# Calculated volume per atom, minimum direct gap and effective electron mass of crystals of four elements

The following table holds calculated volume per atom, minimum direct gap and effective electron mass for 13 crystals of four elements. The calculations used r2SCAN and were run in VASP. The mean atomic mass is not a result of the calculations but follows directly from the formula.

```
crystal             volume per atom (Å³)  minimum direct gap (eV)  mean atomic mass (u)  electron mass (mₑ)
YAlIn2N4 (Pmm2)                    12.23                    0.833                 50.19               0.126
Ge4SnTe4Se (Cm)                    28.12                    0.599                 99.86               0.236
Li2AgSbBr6 (Fm-3m)                 33.90                    2.199                 72.29               0.277
CsRbTl2Cl6 (F-43m)                 34.47                    1.768                 83.98               0.306
Mg2ZrSnO6 (Fm-3m)                  13.12                    1.607                 35.45               0.308
Y2Sc2GaN5 (C2/m)                   12.50                    1.640                 40.75               0.342
Mg2NbAlO6 (Fm-3m)                  10.80                    2.443                 26.45               0.349
CaSn2PbO6 (I-42m)                  13.05                    2.840                 58.07               0.392
KGaSiO4 (P6_3)                     14.85                    4.733                 28.70               0.478
SrTaNO2 (P4mm)                     13.54                    1.785                 62.91               0.510
SrCaHf2O6 (P4mm)                   13.76                    4.617                 58.07               0.615
La4TeSO4 (Cmmm)                    21.18                    2.870                 77.93               0.746
HfTiPb3O7 (I4mm)                   14.31                    2.098                 80.00               0.830
```

As a tendency, the mean atomic mass is higher in those crystals whose volume per atom is larger. KGaSiO4 and CaSn2PbO6 go against this tendency: KGaSiO4 has the larger volume per atom of the two (14.85 Å³ against 13.05 Å³), yet its mean atomic mass, 28.70 u, is lower than that of CaSn2PbO6, 58.07 u. The 8 crystals that contain oxygen have a mean volume per atom of 14.33 Å³, the others one of 24.24 Å³.